**Calculated ionisation energy, electron affinity and band gap of single layers**

In this section I turn to 8 single layers. Their ionisation energy, electron affinity and band gap, as listed below, come from calculations with LDA that I carried out in ABINIT. The atomic positions and cell shapes are those obtained by an earlier relaxation with PBEsol.

| crystal | ionisation energy (eV) | electron affinity (eV) | band gap (eV) |
|---|---|---|---|
| ZrSe2 | 5.716 | 5.4 | 0.294 |
| Sc2Te3 | 5.416 | 5.0 | 0.393 |
| Sb2Te3 | 5.181 | 4.5 | 0.665 |
| GeSb2Te4 | 5.109 | 4.4 | 0.725 |
| Bi2Se3 | 6.149 | 5.3 | 0.807 |
| GeBi2Te4 | 5.367 | 4.4 | 0.921 |
| Bi2Te3 | 5.592 | 4.7 | 0.931 |
| ZrS2 | 6.530 | 5.6 | 0.975 |

By and large, ionisation energy and electron affinity move in the same direction in this table. Consider Bi2Se3 and ZrSe2. The ionisation energy is 6.149 eV for Bi2Se3 and 5.716 eV for ZrSe2, so Bi2Se3 has the higher ionisation energy. Its electron affinity, however, is smaller: 5.3 eV, as against 5.4 eV.